Using PBEsol in GPAW, we calculated the distance to the site's neighbours and substitution energy of 12 point defects in crystals that contain arsenic, and the results are collected in the table below.

```
crystal,crystal structure,defect,mean distance to neighbours (Å),substitution energy (eV)
Al2BAs3,P3m1,"Ge-doped, cell of 36 atoms",2.6180,-1.3
Ga2InAs3,Pmm2,"Al-doped, cell of 24 atoms",2.4700,-0.2
MoAsBr,–,"Se-doped, sheet, cell of 36 atoms",2.4882,-0.1
Al4GaAs5,Imm2,"S-doped, cell of 30 atoms",2.4578,0.1
Al3SbAsP,P3m1,"Se-doped, cell of 24 atoms",2.5952,0.4
GaAlAs2,P3m1,"Mg-doped, cell of 32 atoms",2.5419,0.7
Ga3Sb2As,Imm2,"Ge-doped, cell of 30 atoms",2.6246,1.0
RuAs2,Pnnm,"Sn-doped, cell of 24 atoms",2.6076,1.2
AlGa5As6,P3m1,"Si-doped, cell of 36 atoms",2.3980,1.2
GaInAs2,P3m1,"Si-doped, cell of 36 atoms",2.5064,1.4
Ga3AlAs4,Cm,"Ge-doped, cell of 32 atoms",2.5014,1.4
Al2AsP,R3m,"Sn-doped, cell of 28 atoms",2.5722,1.7
```

The distance to the site's neighbours spans the range from 2.3980 Å for Si-doped AlGa5As6 to 2.6246 Å for Ge-doped Ga3Sb2As. In this table, the substitution energy does not rise or fall in any consistent way with the distance to the site's neighbours. Those 7 crystals that contain gallium come out at 2.5000 Å for the mean distance to the site's neighbours, and the remaining crystals at 2.5762 Å. The defects here are neutral, and their energies refer to atoms exchanged with the pure elements.